# Fermi velocity, formation energy and density of states near the Fermi level for a set of crystals of space group R-3m

The values of Fermi velocity, formation energy and density of states near the Fermi level below were calculated, not measured. They cover 13 crystals of space group R-3m and were obtained with r2SCAN in GPAW. The mean atomic mass comes directly from the formula, not from the calculations.

```
crystal  mean Fermi velocity (×10⁵ m/s)  mean atomic mass (u)  formation energy (eV/atom)  DOS within 0.2 eV of the Fermi level (states/eV per atom)
NbVSi2                            4.029                 50.00                     -0.1159                                                        0.8
Nb2BC                             5.407                 52.16                     -0.6745                                                        0.4
Mo2BC                             4.149                 53.68                     -0.0573                                                        0.4
Y2C                               2.288                 63.27                     -0.4764                                                        0.8
HfTiSi2                           4.364                 70.63                     -0.5307                                                        0.2
WMoC2                             6.416                 75.95                      0.1679                                                        0.6
CuAg                             12.895                 85.71                      0.1392                                                        0.3
SrGaAg2                           7.409                 93.27                     -0.2743                                                        0.5
Cd2SbBr                           7.033                106.62                     -0.3603                                                        0.2
AlPt                             10.407                111.03                     -0.8197                                                        0.3
TiPt                              3.305                121.47                     -0.5993                                                        1.3
Ru3W                              3.284                121.76                      0.4137                                                        1.4
W2N                               3.981                127.23                     -0.1299                                                        0.5
```

On the whole, the Fermi velocity drops as the density of states near the Fermi level rises. One exception involves SrGaAg2 and HfTiSi2. Of the two, SrGaAg2 has the higher density of states near the Fermi level, 0.5 states/eV per atom to 0.2 states/eV per atom. Its Fermi velocity, at 7.409 ×10⁵ m/s, is higher than the 4.364 ×10⁵ m/s of HfTiSi2. WMoC2 likewise runs against the tendency when compared with Mo2BC. The density of states near the Fermi level of WMoC2 is 0.6 states/eV per atom, which is higher than the 0.4 states/eV per atom of Mo2BC. Its Fermi velocity, however, is 6.416 ×10⁵ m/s and thus higher than 4.149 ×10⁵ m/s.